Below are calculated values of densities of states near the Fermi level for 15 crystals of four elements. The calculations used LDA in FLEUR MaX-R8.1. The crystal structures had been relaxed with rVV10 before these calculations. The mean atomic mass is not a calculated result. It follows from the formula.

```json
[
  {"crystal": "TiWTe2S2", "structure": "P-6m2", "DOS within 0.2 eV of the Fermi level (states/eV per atom)": 0.68, "mean atomic mass (u)": 91.84},
  {"crystal": "GeBi2Te2Se2", "structure": "R-3m", "DOS within 0.2 eV of the Fermi level (states/eV per atom)": 0.14, "mean atomic mass (u)": 129.10},
  {"crystal": "TaNbTeSe3", "structure": "P3m1", "DOS within 0.2 eV of the Fermi level (states/eV per atom)": 0.95, "mean atomic mass (u)": 106.39},
  {"crystal": "CdSnTeSe", "structure": "R3m", "DOS within 0.2 eV of the Fermi level (states/eV per atom)": 0.16, "mean atomic mass (u)": 109.42},
  {"crystal": "TaMoTeSe3", "structure": "P3m1", "DOS within 0.2 eV of the Fermi level (states/eV per atom)": 0.49, "mean atomic mass (u)": 106.90},
  {"crystal": "ReSnSe2S2", "structure": "P-3m1", "DOS within 0.2 eV of the Fermi level (states/eV per atom)": 0.73, "mean atomic mass (u)": 87.83},
  {"crystal": "LiHgB2C2", "structure": "P-3m1", "DOS within 0.2 eV of the Fermi level (states/eV per atom)": 0.24, "mean atomic mass (u)": 42.20},
  {"crystal": "HgSnTeSe", "structure": "R3m", "DOS within 0.2 eV of the Fermi level (states/eV per atom)": 0.43, "mean atomic mass (u)": 131.47},
  {"crystal": "TaSnSe2S2", "structure": "P-3m1", "DOS within 0.2 eV of the Fermi level (states/eV per atom)": 0.40, "mean atomic mass (u)": 86.95},
  {"crystal": "Si3Ge2PbC2", "structure": "P3m1", "DOS within 0.2 eV of the Fermi level (states/eV per atom)": 0.18, "mean atomic mass (u)": 57.59},
  {"crystal": "ZrWTe2S2", "structure": "P-6m2", "DOS within 0.2 eV of the Fermi level (states/eV per atom)": 0.59, "mean atomic mass (u)": 99.06},
  {"crystal": "TaSi3Ge2C2", "structure": "P3m1", "DOS within 0.2 eV of the Fermi level (states/eV per atom)": 0.36, "mean atomic mass (u)": 54.31},
  {"crystal": "TaReTeSe3", "structure": "P3m1", "DOS within 0.2 eV of the Fermi level (states/eV per atom)": 0.81, "mean atomic mass (u)": 121.95},
  {"crystal": "WSnSe2S2", "structure": "P3m1", "DOS within 0.2 eV of the Fermi level (states/eV per atom)": 0.28, "mean atomic mass (u)": 87.44},
  {"crystal": "InHgB2C2", "structure": "P-3m1", "DOS within 0.2 eV of the Fermi level (states/eV per atom)": 0.34, "mean atomic mass (u)": 60.18}
]
```

The density of states near the Fermi level is highest for TaNbTeSe3, with 0.95 states/eV per atom. It is lowest for GeBi2Te2Se2, with 0.14 states/eV per atom. Knowing the density of states near the Fermi level of a crystal in this table says little about its mean atomic mass. The 3 crystals that contain germanium have a mean density of states near the Fermi level of 0.23 states/eV per atom. The others have a mean of 0.51 states/eV per atom.